Listed here are 10 crystals of the Cu3Au type together with their Debye temperature and volume per atom. The calculations used AM05 as implemented in SIESTA. The mean atomic mass is not a calculated result. It follows from the formula.

```
crystal  elastic Debye temperature (K)  mean atomic mass (u)  volume per atom (Å³)
InAg3                           209.12                   110                18.120
Fe3Au                           351.28                    91                12.766
LiLa3                           129.67                   106                32.154
NaSn3                           158.76                    95                26.041
NaPb3                           120.45                   161                29.279
NaCd3                           176.19                    90                21.922
Co3Au                           391.90                    93                12.043
Ni3Au                           355.70                    93                11.982
Cu3Ag                           331.31                    75                12.692
Ag3Au                           220.70                   130                16.944
```

On the whole, Debye temperature runs against volume per atom: where the volume per atom is larger, the Debye temperature tends to be lower. The trend does not hold for Fe3Au and Cu3Ag. Although the volume per atom of Fe3Au is larger (12.766 Å³ versus 12.692 Å³), its Debye temperature is higher (351.28 K versus 331.31 K). At the top of the range in Debye temperature stands Co3Au with 391.90 K. At the bottom stands NaPb3 with 120.45 K.